# Crystals of space group P4/mmm that contain antimony and their calculated lattice parameter a, elastic constant C11 and longitudinal speed of sound

I used the unnamed code with PBE to calculate the lattice parameter a, elastic constant C11 and longitudinal speed of sound of 6 crystals of space group P4/mmm that contain antimony, and the table lists the results.

| crystal | a (Å) | C11 (GPa) | longitudinal speed of sound (km/s) |
|---|---|---|---|
| Li2MgSb | 4.268 | 92.6 | 4.7 |
| GaPb2SbO6 | 4.002 | 266.6 | 5.2 |
| ScPb2SbO6 | 5.785 | 239.5 | 5.5 |
| Ba2GaSbO6 | 4.058 | 248.8 | 5.9 |
| Sr2GaSbO6 | 3.979 | 282.6 | 6.6 |
| K2TaSbO6 | 4.027 | 366.0 | 7.2 |

Among these crystals, the lattice parameter a reaches its maximum of 5.785 Å for ScPb2SbO6 and its minimum of 3.979 Å for Sr2GaSbO6. The table shows a general trend of lower elastic constants C11 in crystals with larger lattice parameters a. The tendency does not hold for ScPb2SbO6 and Li2MgSb. The lattice parameter a is 5.785 Å for ScPb2SbO6 and 4.268 Å for Li2MgSb, so it is larger for ScPb2SbO6, whereas the elastic constant C11 of ScPb2SbO6 (239.5 GPa) is higher than that of Li2MgSb (92.6 GPa).